The values in this table are calculated density, transverse speed of sound and minimum optical phonon frequency for 12 crystals that contain sulfur, obtained with PET-OMAD-S as implemented in UPET 0.3.1.

\begin{tabular}{lrrrr}
\hline
crystal & structure & density (g/cm³) & transverse speed of sound (km/s) & min. optical phonon at Γ (cm⁻¹) \\
\hline
Cd2Hg2Te2SeS & Pmm2 & 6.77 & 1.4 & 15 \\
VCu3S4 & I-42m & 4.46 & 2.1 & 68 \\
HfS2 & Fd-3m & 6.08 & 2.2 & 48 \\
SiS2 & P3\_221 & 2.43 & 2.8 & 64 \\
Zn2AlCuS4 & I-42m & 3.89 & 2.9 & 86 \\
GeSeS & I2\_12\_12\_1 & 4.09 & 1.8 & 47 \\
CdBi2S4 & I-42d & 6.07 & 1.8 & 26 \\
LiAgS2 & Pnnm & 4.24 & 2.0 & 50 \\
Zn2Cd3Se2S3 & Cm & 5.08 & 2.0 & 42 \\
CdSn5S6 & C2/m & 5.40 & 2.0 & 50 \\
ZnCd2Hg2S5 & Cm & 5.96 & 1.8 & 25 \\
Mg5ZnSeS5 & P2 & 2.62 & 2.6 & 76 \\
\hline
\end{tabular}

A higher minimum optical phonon frequency is, as a rule, accompanied by a higher transverse speed of sound. The tendency does not hold for LiAgS2 and HfS2. Although the minimum optical phonon frequency of LiAgS2, 50 cm⁻¹, is higher than that of HfS2, 48 cm⁻¹, its transverse speed of sound of 2.0 km/s is lower than the 2.2 km/s of HfS2. Of all entries, Zn2AlCuS4 has the highest transverse speed of sound (2.9 km/s) and Cd2Hg2Te2SeS the lowest (1.4 km/s).